Crystals that contain aluminium: calculated net spin moment per atom and formation energy

Using CP2K 2026.2 with PBEsol, we computed the net spin moment per atom and formation energy of 11 crystals that contain aluminium, and the table reports the results. The column for the mean atomic mass is derived from the formula rather than from the calculations.

```
crystal             mean atomic mass (u)  net moment per atom (μB)  formation energy (eV/atom)
MnAl2RePb2 (P-4m2)                118.25                      0.48                        0.25
Mn2AlB (Pmn2_1)                    36.92                      0.95                       -0.11
MnAlGe (P4/nmm)                    51.52                      0.63                       -0.22
Mn2AlB2 (Cmmm)                     31.70                      0.16                       -0.49
Al4CoNiPt2 (I4mm)                  76.96                      0.09                       -0.76
Li2AlFeO4 (Pmn2_1)                 20.09                      0.62                       -2.17
La3Al2RuO9 (Cmmm)                  47.72                      0.03                       -2.90
TiAlO3 (R3c)                       24.57                      0.20                       -2.93
TiAl3O6 (R3)                       22.48                      0.10                       -2.95
ScTiAl2O6 (R3)                     24.28                      0.10                       -3.12
La3TiAl2O9 (Cmmm)                  44.17                      0.06                       -3.30
```

As a rule, though not without exceptions, the crystals with the higher formation energies also show the larger net spin moments per atom. An example that departs from the trend is Al4CoNiPt2. Its formation energy of -0.76 eV/atom lies above the -2.93 eV/atom of TiAlO3, yet its net spin moment per atom is smaller: 0.09 μB against 0.20 μB. The values of the net spin moment per atom span a range between La3Al2RuO9, at 0.03 μB, and Mn2AlB, at 0.95 μB. A mean net spin moment per atom of 0.55 μB is found for the 4 crystals that contain manganese, compared with 0.17 μB for the rest.